The values in the following table are elastic constant C13 and elastic constant C33 for 10 crystals that contain antimony, all computed with PET-MAD-S 1.6 in UPET 0.3.1.

| crystal | C13 (GPa) | C33 (GPa) |
|---|---|---|
| Pb2SbI (P3m1) | 15.66 | 31.8 |
| K2NaAu3Sb2 (R-3m) | 16.48 | 49.5 |
| Pb2SbBr (P4/mmm) | 20.45 | 86.3 |
| Ga5SbAs2N4 (P3m1) | 28.42 | 118.5 |
| Al3GaSb2As2 (P3m1) | 28.58 | 128.3 |
| In2SbP (P-4m2) | 41.60 | 74.6 |
| AlIn4Sb3N2 (R3m) | 42.69 | 121.2 |
| GaInSbN (R3m) | 45.27 | 137.0 |
| ScVSbP (P6_3mc) | 72.70 | 175.6 |
| CuPd2Sb (P-6m2) | 91.00 | 202.1 |

CuPd2Sb has the highest elastic constant C33 here, at 202.1 GPa, and Pb2SbI the lowest, at 31.8 GPa. Crystals with a higher elastic constant C33 tend to have a higher elastic constant C13 as well, though not in every case. Ga5SbAs2N4 and In2SbP go against this tendency. Ga5SbAs2N4 has the higher elastic constant C33 (118.5 GPa against 74.6 GPa), yet its elastic constant C13 is lower (28.42 GPa against 41.60 GPa).